PET-MAD-S 1.6 calculations in UPET 0.3.1 supply the volume per atom and maximum zone-centre phonon frequency without LO shift for the 13 crystals of space group Cm of this table. The column of mean atomic mass is taken from the formula of each crystal.

```
crystal      mean atomic mass (u)  volume per atom (Å³)  max. phonon at Γ, no LO shift (cm⁻¹)
Sc4AsN3                      37.1                17.129                                590.70
Si12Ge3Sn                    42.1                21.418                                494.38
YGaN2                        46.7                13.983                                697.39
Al2SbAs2P                    59.4                24.337                                419.65
Si7Sn5                       65.8                25.844                                464.90
HfMo2N3                      68.7                10.723                                567.90
Al2Ga5InAs8                  69.8                23.541                                366.19
Zn2Cd2HgS5                   71.6                22.983                                315.97
Ta4VCN4                      84.3                10.527                                744.70
Ge3Sn2                       91.1                27.747                                262.86
Zn2Sn2Te3Se                 103.7                27.826                                182.54
GaSb11                      117.4                30.154                                159.28
Pt6Te5S                     153.4                22.776                                288.61
```

Of the crystals listed, Ta4VCN4 has the highest maximum zone-centre phonon frequency without LO shift, at 744.70 cm⁻¹, and GaSb11 the lowest, at 159.28 cm⁻¹. Crystals with a higher maximum zone-centre phonon frequency without LO shift tend to have a smaller volume per atom, though not in every case. One exception is Si7Sn5. It has a higher maximum zone-centre phonon frequency without LO shift than Pt6Te5S, 464.90 cm⁻¹ against 288.61 cm⁻¹, but a larger volume per atom, 25.844 Å³ against 22.776 Å³. Al2SbAs2P and Zn2Cd2HgS5 form a further exception: Al2SbAs2P has the higher maximum zone-centre phonon frequency without LO shift (419.65 cm⁻¹ against 315.97 cm⁻¹), yet its volume per atom is larger than that of Zn2Cd2HgS5 (24.337 Å³ against 22.983 Å³). Crystals that contain nitrogen, 4 in number, average 650.17 cm⁻¹ in maximum zone-centre phonon frequency without LO shift. The remaining ones average 328.26 cm⁻¹.